Listed below are 8 films with (001) faces with their density of states near the Fermi level, work function and net spin moment per atom, calculated in VASP at the rev-vdW-DF2 level. The geometries had been relaxed with PBEsol before the present calculations.

| crystal | crystal structure | film | DOS within 0.2 eV of the Fermi level (states/eV per atom) | work function (eV) | net moment per atom (μB) |
|---|---|---|---|---|---|
| CoNi(001) | Fd-3m | 3.5 Å | 1.36 | 5.016 | 1.256 |
| Co3Ni2Pt(001) | – | 10 Å, Co at the surface | 1.34 | 4.975 | 1.179 |
| Co(001) | fcc | 15.6 Å | 1.19 | 4.951 | 1.622 |
| Co2Cu(001) | P2/m | 18.2 Å | 1.12 | 5.151 | 1.080 |
| MnAs(001) | Pnma | 6.0 Å | 0.80 | 5.036 | 1.159 |
| CrB(001) | Cmcm | 5.8 Å | 0.78 | 5.030 | 0.270 |
| MnB(001) | Pnma | 6.1 Å | 0.77 | 5.046 | 0.755 |
| FeB(001) | Pnma | 9.9 Å | 0.70 | 5.023 | 0.757 |

The net spin moment per atom ranges from 0.270 μB for CrB(001) to 1.622 μB for Co(001). Crystals with a larger net spin moment per atom tend to have a higher density of states near the Fermi level. FeB(001) and CrB(001) depart from this tendency. The net spin moment per atom of FeB(001) is larger (0.757 μB against 0.270 μB), but its density of states near the Fermi level is lower (0.70 states/eV per atom against 0.78 states/eV per atom). Co3Ni2Pt(001) and MnAs(001) have nearly the same net spin moment per atom (1.179 μB and 1.159 μB) but clearly different densities of states near the Fermi level (1.34 states/eV per atom and 0.80 states/eV per atom). Splitting the table gives 3 crystals that contain boron, with a mean net spin moment per atom of 0.594 μB. The other crystals average 1.259 μB.